### Crystals of two elements with their calculated band gap and effective electron mass

This table gives calculated band gap and effective electron mass for 7 crystals of two elements. The method is vdW-DF-C09, and the calculations were done in SIESTA. Relaxation of the structures was done earlier, using r2SCAN. The mean atomic mass is taken from the formula of each crystal. It is not a result of the calculations.

```
crystal        mean atomic mass (u)  band gap (eV)  electron mass (mₑ)
Hf3N4 (Fd-3m)                  84.5           0.78               0.242
Ge3N4 (Fd-3m)                  39.1           2.11               0.400
Lu2O3 (P-3m1)                  79.6           3.80               0.407
Ta2O5 (Pmm2)                   63.1           1.85               0.546
I2O5 (P2_1/c)                  47.7           2.52               0.755
Y2O3 (P-3m1)                   45.2           4.08               0.782
YCl3 (P6_3/m)                  48.8           3.85               1.299
```

The band gap ranges from 0.78 eV for Hf3N4 to 4.08 eV for Y2O3. There is a broad trend in the table. A larger band gap tends to go with a larger effective electron mass, though not in every case. Not every crystal fits. Ge3N4 has the larger band gap (2.11 eV, against 1.85 eV for Ta2O5) but the smaller effective electron mass (0.400 mₑ, against 0.546 mₑ).